### Calculated change in volume per atom and distance to the site's neighbours for point defects in crystals that contain silicon

The table lists change in volume per atom and distance to the site's neighbours for 11 point defects in crystals that contain silicon, calculated with PBEsol in VASP.

\begin{tabular}{lrrrr}
\hline
crystal & crystal structure & defect & change in volume (\%) & mean distance to neighbours (Å) \\
\hline
Si & R-3m & 12.5\% P, −2\% biaxial strain in the (111) plane & -0.9 & 2.33 \\
ZrSiS & P4/nmm & Ti-doped, −2.4\% biaxial strain in the (001) plane, cell of 24 atoms & -0.9 & 2.66 \\
PtSi & Pnma & 25\% Ag & 2.9 & 2.72 \\
Si3SnO8 & Cmmm & Ge-doped, cell of 24 atoms & 2.3 & 1.89 \\
Si3Sn & R3m & 14.3\% As & -2.2 & 2.42 \\
RuSi & CsCl type & 12.5\% Pd & 1.5 & 2.56 \\
Si3Ge3N8 & Imm2 & In-doped, cell of 28 atoms & 4.6 & 2.14 \\
CaSi & Cmcm & Ga-doped, cell of 32 atoms & 0.7 & 2.50 \\
La3Si2 & P4/mbm & Al-doped, cell of 30 atoms & 0.8 & 2.51 \\
SiGe2Sn & R3m & 25\% C & -13.4 & 2.23 \\
HgSiN2 & R3m & Ge-doped, cell of 28 atoms & 1.5 & 1.75 \\
\hline
\end{tabular}

The distance to the site's neighbours and the change in volume per atom show no clear relation in this table. Of all entries, PtSi with 25% Ag has the largest distance to the site's neighbours at 2.72 Å, while Ge-doped HgSiN2 has the smallest at 1.75 Å.